# Calculated longitudinal speed of sound and lattice parameter a of crystals of the CsCl type

The longitudinal speed of sound and lattice parameter a shown below were computed for 11 crystals of the CsCl type using PET-MAD-S 1.6 in UPET.

```
crystal  longitudinal speed of sound (km/s)  a (Å)
TlI                                     2.0   4.26
ThBi                                    2.7   3.94
YHg                                     3.2   3.72
YAu                                     3.4   3.60
LiLu                                    3.5   3.55
LuAg                                    3.3   3.52
CaPd                                    4.1   3.50
LiSc                                    6.5   3.49
LiMg                                    6.0   3.43
TiRu                                    6.0   3.07
AlCo                                    7.4   2.82
```

In terms of longitudinal speed of sound, the table spans from TlI, at 2.0 km/s, up to AlCo, at 7.4 km/s. A larger lattice parameter a generally goes along with a lower longitudinal speed of sound in this set.

An example of an exception is provided by LiSc and TiRu. The lattice parameter a is larger for LiSc (3.49 Å) than for TiRu (3.07 Å), but the longitudinal speed of sound is higher for LiSc, at 6.5 km/s against 6.0 km/s. Although the lattice parameter a of CaPd (3.50 Å) is close to that of LiSc (3.49 Å), the longitudinal speed of sound is quite different: 4.1 km/s for CaPd against 6.5 km/s for LiSc.